Calculated Young's modulus and longitudinal speed of sound (method PBEsol, code VASP) are tabulated for 9 crystals of space group C2.

```json
[
  {"crystal": "YScSi2O7", "Young's modulus (GPa)": 168.07, "longitudinal speed of sound (km/s)": 7.9},
  {"crystal": "Si2CO6", "Young's modulus (GPa)": 147.23, "longitudinal speed of sound (km/s)": 7.4},
  {"crystal": "Al6Sb2AsP3", "Young's modulus (GPa)": 94.99, "longitudinal speed of sound (km/s)": 6.0},
  {"crystal": "Mg3Zn2CdS6", "Young's modulus (GPa)": 58.72, "longitudinal speed of sound (km/s)": 5.4},
  {"crystal": "Li2Ga2TeS3", "Young's modulus (GPa)": 49.59, "longitudinal speed of sound (km/s)": 4.3},
  {"crystal": "Cd2AsP3", "Young's modulus (GPa)": 66.41, "longitudinal speed of sound (km/s)": 4.2},
  {"crystal": "Cd2As3P", "Young's modulus (GPa)": 57.17, "longitudinal speed of sound (km/s)": 3.7},
  {"crystal": "TiGe2O6", "Young's modulus (GPa)": 36.07, "longitudinal speed of sound (km/s)": 3.4},
  {"crystal": "In2Ag2Te3Se", "Young's modulus (GPa)": 39.25, "longitudinal speed of sound (km/s)": 3.3}
]
```

Where the longitudinal speed of sound is higher, the Young's modulus is usually higher too. The trend does not hold for Mg3Zn2CdS6 compared with Cd2AsP3. With a longitudinal speed of sound of 5.4 km/s against 4.2 km/s, Mg3Zn2CdS6 still has the lower Young's modulus, 58.72 GPa against 66.41 GPa. Splitting the table into the 3 crystals that contain oxygen and the rest gives mean longitudinal speeds of sound of 6.2 km/s and 4.5 km/s.